## Calculated minimum optical phonon frequency and maximum zone-centre phonon frequency without LO shift for crystals that contain antimony

Using SIESTA 5.4.2 with LDA, the minimum optical phonon frequency and maximum zone-centre phonon frequency without LO shift were calculated for 9 crystals that contain antimony. The table below shows what came out.

| crystal | min. optical phonon at Γ (cm⁻¹) | max. phonon at Γ, no LO shift (cm⁻¹) |
|---|---|---|
| CdAgSb (half-Heusler) | 110.5 | 157 |
| PtSb2 (Pa-3) | 75.0 | 200 |
| AlBSb2 (R3m) | 58.5 | 561 |
| Sn2SbI (P-6m2) | 56.3 | 146 |
| Ca2SbI (P3m1) | 55.2 | 222 |
| BiSbTe3 (P2/m) | 41.3 | 160 |
| Na6BiSb (P-6m2) | 39.5 | 204 |
| AlIn2Sb2N (I-4m2) | 33.7 | 365 |
| GaInBiSb (R3m) | 30.5 | 197 |

Of all the crystals in the table, AlBSb2 has the highest maximum zone-centre phonon frequency without LO shift, at 561 cm⁻¹, and Sn2SbI has the lowest maximum zone-centre phonon frequency without LO shift, at 146 cm⁻¹. It is natural to ask whether the minimum optical phonon frequency and the maximum zone-centre phonon frequency without LO shift are linked. For the crystals in this table, there is no clear sign that they are.